## Results for films with (110) faces that contain tellurium: band gap and electron affinity

The following table presents the band gap and electron affinity of 7 films with (110) faces that contain tellurium, as calculated with HSE06 using VASP 6.6.1.

```
crystal        crystal structure    film  band gap (eV)  electron affinity (eV)
Pb3TeSe2(110)               P2/m  11.4 Å            1.0                     4.0
HgZnTe2(110)               I-42d  13.4 Å            1.6                     3.9
MgHgTe2(110)               I-42d  11.4 Å            2.1                     3.7
In2GeTe(110)               I-42d   9.0 Å            1.3                     3.6
GeSn4Te5(110)                 I4  13.9 Å            1.2                     3.5
ZnBeTe2(110)               I-42d  10.3 Å            2.6                     3.2
MgZnTe2(110)               I-42d  20.0 Å            2.8                     3.2
```

In general, the band gap tends to be smaller where the electron affinity is larger. One deviation concerns HgZnTe2(110) and GeSn4Te5(110). The electron affinity is larger for HgZnTe2(110), at 3.9 eV against 3.5 eV, but the band gap of HgZnTe2(110), 1.6 eV, is larger than that of GeSn4Te5(110), 1.2 eV. Among the crystals in the table, 3 contain zinc. Their mean electron affinity is 3.4 eV, compared with 3.7 eV for the remainder.